**Calculated density of states near the Fermi level, distance to the site's neighbours, substitution energy and change in volume per atom of point defects in crystals that contain molybdenum**

I ran r2SCAN calculations in VASP 6.6.1 for 13 point defects in crystals that contain molybdenum, and the table below gives the density of states near the Fermi level, distance to the site's neighbours, substitution energy and change in volume per atom that came out of them.

| crystal | crystal structure | defect | DOS within 0.4 eV of the Fermi level (states/eV per atom) | mean distance to neighbours (Å) | substitution energy (eV) | change in volume (%) |
|---|---|---|---|---|---|---|
| WMo2C3 | P-6m2 | Cr-doped, cell of 24 atoms | 0.2 | 2.15 | 1.0 | −1.474 |
| W2MoN3 | Cm | V-doped, cell of 36 atoms | 0.5 | 2.16 | −2.2 | −0.814 |
| MoB | Cmcm | Mn-doped, cell of 28 atoms | 0.4 | 2.32 | 0.3 | −0.744 |
| MoC | P6_3/mmc | V-doped, cell of 32 atoms | 0.4 | 2.17 | 0.1 | −0.619 |
| PtIrMo6 | Pm-3 | Cu-doped, cell of 32 atoms | 0.9 | 2.73 | 0.7 | −0.588 |
| HfMoN2 | P-6m2 | Nb-doped, cell of 36 atoms | 0.3 | 2.29 | 0.6 | −0.482 |
| WMo2 | CdI2 type | Ti-doped, cell of 27 atoms | 0.5 | 2.75 | −0.9 | −0.084 |
| Al5Mo | P6_322 | W-doped, cell of 36 atoms | 0.2 | 2.77 | 0.5 | −0.032 |
| TiTa2MoC2 | P3m1 | Nb-doped, cell of 24 atoms | 0.4 | 2.17 | 0.1 | 0.575 |
| MoP | WC type | Se-doped, cell of 36 atoms | 0.4 | 2.51 | 1.4 | 0.824 |
| W7Mo | C2/m | Zr-doped, cell of 24 atoms | 0.4 | 2.80 | 0.0 | 1.080 |
| TiNb2MoSi8 | C222 | In-doped, cell of 24 atoms | 0.4 | 2.90 | 1.5 | 2.810 |
| MoN | P6_3/mmc | Pb-doped, cell of 32 atoms | 0.4 | 2.40 | 6.4 | 3.617 |

Of all the crystals in the table, Pb-doped MoN has the largest change in volume per atom, at 3.617 %, while Cr-doped WMo2C3 has the smallest, at −1.474 %. The change in volume per atom and the distance to the site's neighbours broadly go together here, so that a larger change in volume per atom usually comes with a larger distance to the site's neighbours. Nb-doped TiTa2MoC2 and Cu-doped PtIrMo6 go against the trend. With a change in volume per atom of 0.575 %, Nb-doped TiTa2MoC2 lies above Cu-doped PtIrMo6 at −0.588 %, while its distance to the site's neighbours is smaller, at 2.17 Å against 2.73 Å. The defects considered are neutral, and the energies are for exchanging atoms with the pure elements.